## Calculated maximum atomic spin moment, substitution energy and distance to the site's neighbours of point defects in crystals that contain magnesium

The table lists the maximum atomic spin moment, substitution energy and distance to the site's neighbours of 12 point defects in crystals that contain magnesium, calculated with PBEsol in the unnamed code.

| crystal | crystal structure | defect | max. spin moment of an atom (μB) | substitution energy (eV) | mean distance to neighbours (Å) |
|---|---|---|---|---|---|
| MgGeO3 | R-3 | Mn-doped, cell of 40 atoms | 4.1 | 3.3 | 2.16 |
| LiMg6MnO8 | P4/mmm | H-doped, cell of 32 atoms | 3.6 | 5.2 | 2.19 |
| MgCr2O4 | I4_1/amd | N-doped, cell of 28 atoms | 2.3 | 3.4 | 1.94 |
| MgCo2 | P6_3/mmc | Pt-doped, cell of 36 atoms | 1.4 | −1.1 | 2.50 |
| MgSe | zinc blende | Ge-doped, cell of 54 atoms | 0.7 | 2.8 | 2.67 |
| MgTi2O5 | Cmcm | Cu-doped, cell of 48 atoms | 0.6 | 5.3 | 2.11 |
| MgF2 | rutile | S-doped, cell of 24 atoms | 0.5 | 6.8 | 2.36 |
| MgS | P6_3mc | Cu-doped, cell of 32 atoms | 0.4 | 3.4 | 2.32 |
| Sr2MgB2S6 | C2/m | N-doped, cell of 33 atoms | 0.3 | 1.5 | 1.37 |
| MgCN2 | R-3m | Ag-doped, cell of 64 atoms | 0.3 | 5.2 | 2.34 |
| MgHgS2 | Cm | Au-doped, cell of 32 atoms | 0.2 | 3.8 | 2.48 |
| Mg2InPN4 | Pmn2_1 | Ge-doped, cell of 64 atoms | 0.1 | 1.0 | 1.90 |

No crystal in the table exceeds S-doped MgF2 in substitution energy (6.8 eV), and none falls below Pt-doped MgCo2 (−1.1 eV). Within this set, the substitution energy gives no useful indication of the distance to the site's neighbours.

Defects: neutral. Reference for exchanged atoms: the pure elements.